Films that contain nitrogen: mean nearest-neighbour distance and surface energy

For 7 films that contain nitrogen, mean nearest-neighbour distance and surface energy as calculated with PET-OMAD-S using UPET.

```
crystal	crystal structure	film	mean nearest-neighbour distance (Å)	surface energy (J/m²)
Ba2N(11-20)	R-3m	8.1 Å	2.512	0.115
AlB3N4(11-20)	P3m1	6.8 Å	1.545	1.065
ZrTiNbN3(010)	Imm2	6.6 Å	2.124	1.222
InAlN2(100)	Pna2_1	8.6 Å	1.896	1.705
WMo3N2(100)	Imm2	8.4 Å	2.066	2.003
ZrHf3CN3(11-20)	R3m	4.9 Å	2.186	3.225
Ti4CN3(11-20)	R-3m	6.0 Å	1.987	3.285
```

Ba2N(11-20) has the largest mean nearest-neighbour distance (2.512 Å), and AlB3N4(11-20) has the smallest mean nearest-neighbour distance (1.545 Å). Mean nearest-neighbour distance shows no clear dependence on surface energy among these crystals.